Results for point defects in crystals that contain zinc: density of states near the Fermi level, distance to the site's neighbours and change in volume per atom

The table lists density of states near the Fermi level, distance to the site's neighbours and change in volume per atom for 7 point defects in crystals that contain zinc, all calculated with PBE in GPAW.

| crystal | crystal structure | defect | DOS within 0.4 eV of the Fermi level (states/eV per atom) | mean distance to neighbours (Å) | change in volume (%) |
|---|---|---|---|---|---|
| Mg2ZnSi2GeP6 | Cm | 16.7% S | 0.192 | 2.4105 | 0.29 |
| ZnPt | P4/mmm | 25% Pd | 0.212 | 2.7512 | -0.33 |
| ZrZn4As2P2 | P4/mmm | 25% Ge | 0.217 | 2.6183 | -0.69 |
| LiZn | Fd-3m | Ga-doped, cell of 32 atoms | 0.314 | 2.6818 | 0.30 |
| LaZn2AlAs | P4/nmm | 25% Cd | 0.350 | 2.6900 | 3.95 |
| Zn2Al5 | C2/m | 10% Ge | 0.370 | 2.8746 | 1.16 |
| ZrZnP | P-62m | As-doped, cell of 27 atoms | 0.536 | 2.7602 | 1.13 |

In most pairs of crystals, the one with the higher density of states near the Fermi level also had the larger distance to the site's neighbours. Against this tendency, Ga-doped LiZn had a higher density of states near the Fermi level than ZnPt with 25% Pd (0.314 states/eV per atom and 0.212 states/eV per atom) but a smaller distance to the site's neighbours (2.6818 Å and 2.7512 Å).

Averaged over the 3 crystals that contain phosphorus, the distance to the site's neighbours was 2.5963 Å. For the rest it was 2.7494 Å. In distance to the site's neighbours, the table spanned 2.4105 Å (Mg2ZnSi2GeP6 with 16.7% S) to 2.8746 Å (Zn2Al5 with 10% Ge).